The elastic constant C11, formation energy and density shown for these 7 crystals of space group I4/mmm are calculated values, obtained with PET-OMAD-S in UPET.

```
crystal     C11 (GPa)  formation energy (eV/atom)  density (g/cm³)
In2CuSn2           74                      0.0462              7.8
In2AgSn2           68                      0.0025              8.0
In2AuSn2           71                     -0.0517              9.2
Ti2Cd             186                     -0.1097              6.5
SrCu2Si2          170                     -0.4048              5.3
TaPd2             233                     -0.4764             14.1
TiTa2Nb2N5        478                     -1.3270             10.8
```

Sorting the table by formation energy reveals a broad trend: crystals with a higher formation energy mostly have a lower elastic constant C11. The rule does not hold for every pair. In2CuSn2 has a higher formation energy than In2AgSn2 (0.0462 eV/atom against 0.0025 eV/atom), yet a higher elastic constant C11 (74 GPa against 68 GPa). No simple trend in elastic constant C11 appears down the group: In2CuSn2 74 GPa, In2AgSn2 68 GPa, In2AuSn2 71 GPa.